# A survey of crystals of space group I4/mmm: computed lattice parameter a and elastic constant C12

Calculations with LAMMPS at the rigid-ion Morse level supply the lattice parameter a and elastic constant C12 of the 8 crystals of space group I4/mmm assembled in the table.

| crystal | a (Å) | C12 (GPa) |
|---|---|---|
| Ba2TiO4 | 3.98 | 75.4 |
| Mg4ZnO5 | 2.99 | 94.8 |
| Sr2TiO4 | 3.87 | 76.2 |
| Ca4ZnO5 | 3.33 | 106.0 |
| CaZn2O3 | 3.17 | 94.3 |
| Ba2ZrO4 | 4.17 | 53.2 |
| Mg5Zn2O7 | 2.98 | 94.9 |
| Ba3Zr2O7 | 4.18 | 63.2 |

The data suggest that the elastic constant C12 is generally lower in crystals whose lattice parameter a is larger. A counterexample is provided by Ca4ZnO5, whose lattice parameter a is larger than that of Mg4ZnO5 (3.33 Å against 2.99 Å) while its elastic constant C12 is higher (106.0 GPa against 94.8 GPa).